Crystals that contain niobium and their density and mean nearest-neighbour distance

Calculations with VASP at the PBE level furnish the density and mean nearest-neighbour distance of the 14 crystals that contain niobium collected in the following table. The mean atomic mass depends only on the formula and is therefore not a calculated quantity.

| crystal | structure | density (g/cm³) | mean atomic mass (u) | mean nearest-neighbour distance (Å) |
|---|---|---|---|---|
| HfNbC2 | C2/c | 10.35 | 74 | 2.26 |
| TaNbAg2O6 | Cm | 7.58 | 59 | 2.08 |
| Nb3AsP2 | Cm | 6.96 | 69 | 2.55 |
| Nb4AsP3 | Cm | 6.83 | 67 | 2.55 |
| NbW7 | Pm-3 | 17.19 | 172 | 2.62 |
| Nb2FeCoS2 | Pm | 6.74 | 61 | 2.35 |
| NbMo7 | Im-3m | 9.90 | 96 | 2.75 |
| La2TaNbN4 | P-6m2 | 9.37 | 76 | 2.32 |
| Sc2TaNbO8 | Cmmm | 5.59 | 41 | 2.01 |
| CaZrNb2O8 | C2 | 5.12 | 37 | 1.95 |
| NbRuCN | P3m1 | 8.46 | 55 | 2.09 |
| LaNbGe2O6 | Amm2 | 4.49 | 47 | 1.94 |
| TiNbAl2 | P3m1 | 4.71 | 49 | 2.83 |
| NbVC | P3m1 | 6.85 | 52 | 2.09 |

No crystal in the table exceeds TiNbAl2 in mean nearest-neighbour distance (2.83 Å), and none falls below LaNbGe2O6 (1.94 Å). A larger mean nearest-neighbour distance tends to accompany a higher mean atomic mass in this table. Compare TiNbAl2 with HfNbC2: the mean nearest-neighbour distance is larger for TiNbAl2 (2.83 Å, against 2.26 Å), whereas the mean atomic mass is lower (49 u, against 74 u).